Below are calculated values of the change in volume per atom and distance to the site's neighbours for 10 point defects in crystals that contain tellurium. The method throughout was r2SCAN+rVV10, run in VASP.

```
crystal     crystal structure                                              defect  change in volume (%)  mean distance to neighbours (Å)
Mo2TeSe3                 Imm2                                            12.5% Bi                   4.9                           2.7696
IrTe2               CdI2 type                          Bi-doped, cell of 27 atoms                   3.2                           2.9963
ScGeBiTe4                 R3m                          Sb-doped, cell of 28 atoms                   1.9                           3.0857
Sb2Te2S                   R3m  7.14% Bi, +1.2% biaxial strain in the (0001) plane                   1.1                           3.1678
Ge3SnTeSe3                 Pm                                            16.7% Sb                   1.0                           2.8889
GeSnTeS                   R3m                          In-doped, cell of 28 atoms                   0.5                           2.9368
SiTe2               CdI2 type                                            11.1% Au                  -0.2                           2.7685
Ge2Sb2Te5               P-3m1                          Rh-doped, cell of 36 atoms                  -2.0                           2.7439
NbMoTe2Se2              P-6m2                          Cl-doped, cell of 24 atoms                  -2.7                           2.4826
Sb2Te3                   R-3m                                            8.33% Si                  -4.8                           2.7222
```

There is a general tendency in the table for a larger distance to the site's neighbours to go with a larger change in volume per atom, although it does not hold for every pair. Sb2Te2S with 7.14% Bi goes against this: its distance to the site's neighbours is larger than that of Mo2TeSe3 with 12.5% Bi (3.1678 Å against 2.7696 Å), yet its change in volume per atom is smaller (1.1 % against 4.9 %).